Densities of crystals of three elements

We ran PBEsol calculations in GPAW for 15 crystals of three elements. The table shows the resulting densities. The mean atomic mass was not computed. It is taken from each formula.

| crystal | density (g/cm³) | mean atomic mass (u) |
|---|---|---|
| Sr4BiSb (Fmm2) | 5.1 | 113.5 |
| Hf3TiMo8 (P-4m2) | 10.8 | 112.6 |
| In2Pd9Sn (P-3m1) | 11.5 | 108.8 |
| Al2CdTe4 (I-4) | 5.1 | 96.7 |
| Cd2SeS (P-6m2) | 6.6 | 84.0 |
| ZnCdSe2 (P3m1) | 5.6 | 83.9 |
| Fe5CuSe6 (P-3m1) | 7.7 | 68.0 |
| Al3CdPd2 (Fmm2) | 6.7 | 67.7 |
| HfSi5Ge6 (P3m1) | 4.7 | 62.9 |
| Co2SiGe (Pmn2_1) | 7.5 | 54.6 |
| NaZnAs (half-Heusler) | 4.5 | 54.4 |
| HfTi3Si8 (C222) | 5.3 | 45.6 |
| VGaS4 (Cmmm) | 3.7 | 41.5 |
| Sc3Si2Cl (P-3m1) | 3.2 | 37.7 |
| Na3LiCl4 (Pm-3m) | 2.2 | 27.2 |

In density, Na3LiCl4 sits at the bottom with 2.2 g/cm³. In2Pd9Sn sits at the top with 11.5 g/cm³. Where the density is higher, the mean atomic mass is usually higher too.

Compare Fe5CuSe6 and Sr4BiSb. Fe5CuSe6 has a higher density (7.7 g/cm³, against 5.1 g/cm³ for Sr4BiSb), but a lower mean atomic mass (68.0 u, against 113.5 u). Why is Sr4BiSb less dense than Fe5CuSe6 when its atoms are heavier? Its atoms take up more room: 37.069 Å³ per atom against 14.706 Å³. Density is mean atomic mass over volume per atom. This also happens for Co2SiGe and Al2CdTe4. Co2SiGe has the higher density, 7.5 g/cm³ compared with 5.1 g/cm³. Still, the mean atomic mass of Co2SiGe is lower, 54.6 u compared with 96.7 u. Al2CdTe4 has heavier atoms but is less dense than Co2SiGe. The reason is that its atoms take up more room: 31.574 Å³ per atom against 12.041 Å³. Density is mean atomic mass over volume per atom.